What follows are the calculated effective electron mass and effective hole mass of 6 crystals that contain phosphorus. The method was TPSS, and the program was Quantum ESPRESSO 7.5. A separate method, r2SCAN, was used to relax the structures first.

```
crystal,structure,electron mass (mₑ),hole mass (mₑ)
Al3P2N,P3m1,0.188,0.38
Al2BP3,P3m1,0.361,0.42
B2PN,P3m1,0.410,0.34
Ba3AlPO7,P6_3mc,0.519,1.37
Ba3BPO7,P6_3mc,0.604,1.94
Li5PS4Cl2,Amm2,1.225,1.45
```

At the top of the effective hole mass scale sits Ba3BPO7, with 1.94 mₑ. At the bottom sits B2PN, with 0.34 mₑ. There is a clear tendency here. The effective electron mass is usually larger when the effective hole mass is larger. Al3P2N and B2PN go against this tendency. Al3P2N has the larger effective hole mass, 0.38 mₑ against 0.34 mₑ. Yet its effective electron mass is smaller, 0.188 mₑ against 0.410 mₑ.